Calculations with PBEsol+DMFT, run in w2dynamics, supply the Sommerfeld coefficient, maximum instantaneous d-shell moment and quasiparticle mass enhancement of the 8 crystals that contain germanium in the table. The crystal structures rest on a relaxation with r2SCAN, carried out before the present calculations. The calculations assume a paramagnet at 600 K. The calculations play no part in the mean atomic mass, which the formula already gives.

```
crystal     structure  Sommerfeld coefficient γ (mJ/(K²·mol of atoms))  max. instantaneous moment of a d shell (μB)  mass enhancement  mean atomic mass (u)
NiPtSiGe       Pmn2_1                                              0.8                                         0.99             1.114                    89
Ni5GeAs        P4/mmm                                              2.0                                         1.00             1.367                    63
Ta6NiGe2        P-62m                                              0.9                                         1.10             1.030                   143
AlCo2SiGe        P3m1                                              0.9                                         1.30             1.212                    49
CoPtSiGe       Pmc2_1                                              0.7                                         1.34             1.185                    89
Ga2Co3Ge2        Immm                                              1.3                                         1.37             1.365                    66
Ga2Co3GeSn       C2/c                                              3.0                                         1.38             1.482                    73
TiGe             Pnma                                              0.6                                         1.64             1.162                    60
```

Of all entries, Ga2Co3GeSn shows the largest Sommerfeld coefficient (3.0 mJ/(K²·mol of atoms)), while TiGe shows the smallest (0.6 mJ/(K²·mol of atoms)). A larger Sommerfeld coefficient usually goes with a larger quasiparticle mass enhancement, although the trend is not strict.

Ta6NiGe2 and CoPtSiGe run against this trend: Ta6NiGe2 has the larger Sommerfeld coefficient (0.9 mJ/(K²·mol of atoms) against 0.7 mJ/(K²·mol of atoms)), yet its quasiparticle mass enhancement is smaller, 1.030 against 1.185. Of the crystals in the table, 3 contain silicon. Their mean Sommerfeld coefficient is 0.8 mJ/(K²·mol of atoms), against 1.6 mJ/(K²·mol of atoms) for the remainder.